The table lists band gaps for 8 crystals of space group R3m, calculated with r2SCAN+D4 in VASP. Structures were relaxed beforehand with r2SCAN. The mean atomic mass is not a calculated result but follows from the formula.

| crystal | mean atomic mass (u) | band gap (eV) |
|---|---|---|
| In7Sb3As4 | 104.9 | 0.000 |
| SbAs | 98.3 | 0.000 |
| InBSb2 | 92.3 | 0.000 |
| Ga7Sb3As4 | 82.4 | 0.000 |
| Al7Sb3As4 | 61.0 | 0.961 |
| B2SbAs | 54.6 | 0.834 |
| MgCdS2 | 50.2 | 2.419 |
| MgZnO2 | 30.4 | 1.986 |

A higher mean atomic mass generally goes with a smaller band gap here, though not in every case. The tendency fails for Al7Sb3As4 compared with B2SbAs. Its mean atomic mass is higher (61.0 u against 54.6 u), but its band gap is larger (0.961 eV against 0.834 eV). The 5 crystals that contain arsenic have a mean band gap of 0.359 eV, the others one of 1.468 eV.